**Computed effective hole mass, volume per atom, formation energy and minimum direct gap for crystals that contain selenium**

The table that follows reports the effective hole mass, volume per atom, formation energy and minimum direct gap of 11 crystals that contain selenium, each calculated with r2SCAN+D3(BJ) in VASP 6.6.1.

| crystal | structure | hole mass (mₑ) | volume per atom (Å³) | formation energy (eV/atom) | minimum direct gap (eV) |
|---|---|---|---|---|---|
| InSe | P-6m2 | 0.22 | 29.6 | -0.6638 | 0.818 |
| GeSn2Se6 | P-31m | 0.40 | 25.3 | -0.3392 | 1.030 |
| Hf3Se5S | R3 | 0.35 | 24.7 | -1.6196 | 1.578 |
| Ga4In2Se3S3 | Cm | 0.37 | 24.6 | -0.7145 | 1.409 |
| Al6Se5S | Cm | 0.52 | 24.3 | -0.8501 | 1.683 |
| ZrSnSe2S2 | P3m1 | 0.35 | 24.3 | -1.1097 | 1.570 |
| GeSnSe2S2 | C2/m | 0.47 | 23.3 | -0.3399 | 0.769 |
| HfPt3Se5S3 | Pm | 2.29 | 21.5 | -0.7452 | 0.874 |
| WMo3Se6S2 | Cm | 0.91 | 19.9 | -0.7968 | 1.429 |
| Mo2Se3S | Pmn2_1 | 0.86 | 19.8 | -0.8258 | 1.382 |
| W3SeS5 | Cm | 0.67 | 18.4 | -0.9179 | 1.914 |

- The minimum direct gap and the formation energy largely run against each other, so a larger minimum direct gap mostly comes with a lower formation energy.
- The trend does not hold for GeSn2Se6 and InSe. Although the minimum direct gap of GeSn2Se6, 1.030 eV, is larger than that of InSe, 0.818 eV, its formation energy is higher, at -0.3392 eV/atom against -0.6638 eV/atom.
- The same kind of exception also appears for Al6Se5S and ZrSnSe2S2, where the larger minimum direct gap belongs to Al6Se5S (1.683 eV against 1.570 eV) and yet the formation energy of Al6Se5S is higher, at -0.8501 eV/atom compared with -1.1097 eV/atom for ZrSnSe2S2.
- The largest minimum direct gap in the table belongs to W3SeS5 (1.914 eV), and the smallest belongs to GeSnSe2S2 (0.769 eV).